# Calculated densities of states near the Fermi level for crystals that contain ruthenium

We calculated densities of states near the Fermi level for 9 crystals that contain ruthenium. The runs used LAK in VASP 6.6.1. Results are in the table. The input structures had already been relaxed using PBEsol. Mean atomic mass comes from the chemical formula, not from the calculations.

| crystal | structure | DOS within 0.2 eV of the Fermi level (states/eV per atom) | mean atomic mass (u) |
|---|---|---|---|
| Ru2MoCN2 | P3m1 | 0.28 | 56.4 |
| CoRuSi4 | R-3m | 0.32 | 45.4 |
| TiGaNiRu | P4mm | 0.34 | 69.3 |
| Al3Ru2 | P6_3/mmc | 0.45 | 56.6 |
| TiNiRuSi2 | I-4m2 | 0.52 | 52.8 |
| RuSn2 | I4/mcm | 0.58 | 112.8 |
| Ru2P3 | P6_3/mmc | 0.58 | 59.0 |
| LaRu3As2 | P6/mmm | 0.59 | 98.7 |
| NiRu2Mo | P2/m | 1.03 | 89.2 |

Crystals with a higher density of states near the Fermi level mostly have a higher mean atomic mass as well. TiNiRuSi2 and TiGaNiRu go against this. TiNiRuSi2 has the higher density of states near the Fermi level (0.52 states/eV per atom against 0.34 states/eV per atom), yet its mean atomic mass is lower: 52.8 u against 69.3 u.